A table of volume per atom, density, minimum optical phonon frequency and maximum zone-centre phonon frequency without LO shift for crystals that contain nitrogen

This table gives calculated volume per atom, density, minimum optical phonon frequency and maximum zone-centre phonon frequency without LO shift for 10 crystals that contain nitrogen. The calculations used HSE06+D3 and were run in VASP.

```
crystal    structure  volume per atom (Å³)  density (g/cm³)  min. optical phonon at Γ (cm⁻¹)  max. phonon at Γ, no LO shift (cm⁻¹)
H4CN2O       P-42_1m                   8.9             1.41                               50                                  3640
H4CSN2          Pnma                  10.9             1.45                              -42                                  3599
H2SeC4N       P2_1/c                  12.9             2.30                               31                                  3224
CuCN             R3m                  18.4             2.69                              193                                  2305
CuCN            P6mm                  18.0             2.75                              199                                  2340
AgCN             R3m                  20.2             3.67                              146                                  2310
AgCN            P6mm                  20.1             3.69                              160                                  2346
Au2C2SN2O         Pm                  19.2             5.35                               40                                  2327
AuCN             R3m                  20.7             5.95                              239                                  2334
AuCN            P6mm                  18.4             6.69                              233                                  2362
```

There is a clear tendency here. Where the density is higher, the volume per atom is usually larger too. AuCN (P6mm) and AgCN (R3m) go against this. AuCN (P6mm) has the higher density (6.69 g/cm³ against 3.67 g/cm³), yet its volume per atom is smaller (18.4 Å³ against 20.2 Å³). A quick rule: density equals the mean atomic mass divided by the volume per atom. Multiply by 1.6605 to go from u per Å³ to g/cm³. By density, AuCN (P6mm) comes out on top with 6.69 g/cm³ and H4CN2O at the bottom with 1.41 g/cm³. Crystals that contain gold (3 of them) average 6.00 g/cm³ in density, against 2.57 g/cm³ for the remainder.

Read any negative entry as an imaginary frequency. A mode like that tells us this form of the structure is not stable.